**Density and lattice parameter a of crystals with the cubic Laves structure**

The table gives density and lattice parameter a for 11 crystals with the cubic Laves structure, calculated with PET-MAD-S 1.6 in UPET 0.3.1. Mean atomic masses come from the formulas, not from the calculations.

\begin{tabular}{lrrr}
\hline
crystal & density (g/cm³) & a (Å) & mean atomic mass (u) \\
\hline
CaAl2 & 2.4 & 7.9957 & 31.35 \\
YAl2 & 3.9 & 7.8660 & 47.62 \\
ScNi2 & 6.7 & 6.8516 & 54.11 \\
LaMg2 & 3.7 & 8.7587 & 62.51 \\
ZrNi2 & 8.3 & 6.9246 & 69.54 \\
NbCo2 & 9.4 & 6.6689 & 70.26 \\
HfNi2 & 12.2 & 6.8610 & 98.63 \\
Ru2W & 14.5 & 7.0637 & 128.66 \\
KBi2 & 7.0 & 9.5146 & 152.35 \\
SrPt2 & 13.3 & 7.8243 & 159.26 \\
Au2Sb & 13.7 & 7.9346 & 171.90 \\
\hline
\end{tabular}

As a rule, though not in every case, the crystals with a higher mean atomic mass also have a higher density. KBi2 and NbCo2 go against this tendency. The mean atomic mass of KBi2 is 152.35 u and that of NbCo2 is 70.26 u, but the density of KBi2, 7.0 g/cm³, is lower than that of NbCo2, 9.4 g/cm³. The lower density of KBi2 compared with NbCo2, despite heavier atoms, comes from a larger volume per atom: 35.9 Å³ against 12.4 Å³. Of all entries, Ru2W has the highest density (14.5 g/cm³) and CaAl2 the lowest (2.4 g/cm³).